Using VASP 6.6.1 with PBE+D3(BJ), we calculated the density of states near the Fermi level and defect formation energy of 14 sulfur vacancies in crystals that contain sulfur, and the results are collected in the table.

| crystal | crystal structure | defect | DOS within 0.4 eV of the Fermi level (states/eV per atom) | defect formation energy (eV) |
|---|---|---|---|---|
| NbMo3S8 | P-6m2 | S vacancy (site 4 of 4), cell of 35 atoms | 0.21 | 2.8 |
| Ta2PdS6 | C2/m | S vacancy (site 2 of 3), cell of 26 atoms | 0.26 | 2.8 |
| NbMoS4 | P-6m2 | S vacancy (next to 3 Nb), cell of 23 atoms | 0.28 | 2.8 |
| TaS2 | R-3m | S vacancy (site 1 of 2), cell of 23 atoms | 0.45 | 3.4 |
| NbVW2S8 | Pmm2 | S vacancy (site 4 of 4), cell of 23 atoms | 0.24 | 2.1 |
| NbW2MoS8 | P3m1 | S vacancy (site 7 of 8), cell of 35 atoms | 0.20 | 3.6 |
| Pt3Se4S2 | P3m1 | S vacancy (site 1 of 2), cell of 35 atoms | 0.26 | 2.0 |
| Hf2Te2SeS | Cm | S vacancy (site 1 of 2), cell of 23 atoms | 0.39 | 4.6 |
| TaWSe2S2 | P-6m2 | S vacancy, cell of 23 atoms | 0.45 | 4.0 |
| TaMoS4 | P-6m2 | S vacancy (next to 3 Ta), cell of 23 atoms | 0.25 | 3.1 |
| NbSnS4 | P2/m | S vacancy (next to 2 Nb and 1 Sn), cell of 23 atoms | 0.34 | 1.5 |
| ZrHfTa2S8 | P2/m | S vacancy (next to 2 Hf and 1 Ta), cell of 23 atoms | 0.47 | 4.0 |
| NbS2 | CdI2 type | S vacancy, +1% biaxial strain in the (0001) plane, cell of 26 atoms | 0.43 | 0.5 |
| Mo3SnS8 | P-6m2 | S vacancy (site 3 of 4), cell of 35 atoms | 0.16 | 3.5 |

The S vacancy in ZrHfTa2S8 has the highest density of states near the Fermi level in the table, at 0.47 states/eV per atom, and the S vacancy in Mo3SnS8 the lowest, at 0.16 states/eV per atom. Comparing density of states near the Fermi level with defect formation energy across the entries reveals no clear pattern. Mean density of states near the Fermi level: 0.22 states/eV per atom for the 5 crystals that contain molybdenum, 0.37 states/eV per atom for the others. The defects are neutral, and their energies are for atoms exchanged with the pure elements.